### Calculated densities of states near the Fermi level of crystals of four elements

Using Quantum ESPRESSO 7.5 and PBEsol, we calculated the densities of states near the Fermi level for 10 crystals of four elements, and the table shows the results. Unlike the other properties, the mean atomic mass needs no calculation beyond simple arithmetic, since it comes straight from the formula.

| crystal | structure | mean atomic mass (u) | DOS within 0.2 eV of the Fermi level (states/eV per atom) |
|---|---|---|---|
| VCr3B3C | Amm2 | 31.42 | 0.652 |
| Ti2GaAgO6 | P4/mmm | 36.93 | 0.254 |
| LiCuAgS2 | I-4m2 | 48.50 | 0.551 |
| ZrVCoSi2 | I-4m2 | 51.45 | 0.723 |
| V2SbTeS | P2_1/m | 76.66 | 0.567 |
| PdRu3SiGe3 | Pm | 81.95 | 0.463 |
| HfNiSiGe | Pmn2_1 | 84.47 | 0.318 |
| ScTaGa2As2 | F222 | 85.87 | 0.399 |
| Ba6NaLiN2 | P-6m2 | 88.19 | 0.758 |
| Ni2PdPt3Si3 | Amm2 | 99.26 | 0.228 |

Ba6NaLiN2 has the highest density of states near the Fermi level in the table, at 0.758 states/eV per atom, and Ni2PdPt3Si3 the lowest, at 0.228 states/eV per atom. In this set, the density of states near the Fermi level does not follow the mean atomic mass in any obvious way. Split the table in two. The 3 crystals that contain vanadium average 0.647 states/eV per atom in density of states near the Fermi level, the others 0.424 states/eV per atom.

Keep in mind that some of these crystals exist only on paper, and calculations like these cannot show whether all of them can be made.